# Table of Poisson's ratio and transverse speed of sound for crystals that contain lanthanum

The following data cover 15 crystals that contain lanthanum. For each, the table gives the Poisson's ratio and transverse speed of sound, calculated with PET-MAD-S 1.6 in UPET 0.3.1.

```
crystal       structure  Poisson's ratio  transverse speed of sound (km/s)
La3AlN            Pm-3m            0.224                              2.74
LaOs4Bi12          Im-3            0.280                              1.85
LaAlHg2         Heusler            0.441                              0.94
La3TlC            Pm-3m            0.226                              2.37
La4MgIn3Ag8       Pm-3m            0.440                              0.99
LaTlHg2         Heusler            0.413                              0.89
LaGa3Au           I-4m2            0.321                              1.92
La3AlC            Pm-3m            0.236                              2.78
LaYSb2           P4/mmm            0.265                              2.28
LaCd          CsCl type            0.397                              1.23
LaTe           wurtzite            0.409                              1.24
LaSiGe            I-4m2            0.346                              1.94
La2Au2GePb         P3m1            0.333                              1.57
LaPd3        Cu3Au type            0.318                              2.06
La2InAu2Ge         P3m1            0.350                              1.60
```

Broadly, the Poisson's ratio moves against the transverse speed of sound: a higher transverse speed of sound mostly goes with a lower Poisson's ratio. LaSiGe and LaOs4Bi12 show an exception. The transverse speed of sound is higher for LaSiGe (1.94 km/s, against 1.85 km/s for LaOs4Bi12), yet the Poisson's ratio of LaSiGe is higher: 0.346 against 0.280. The highest transverse speed of sound in the table belongs to La3AlC (2.78 km/s). The lowest transverse speed of sound belongs to LaTlHg2 (0.89 km/s).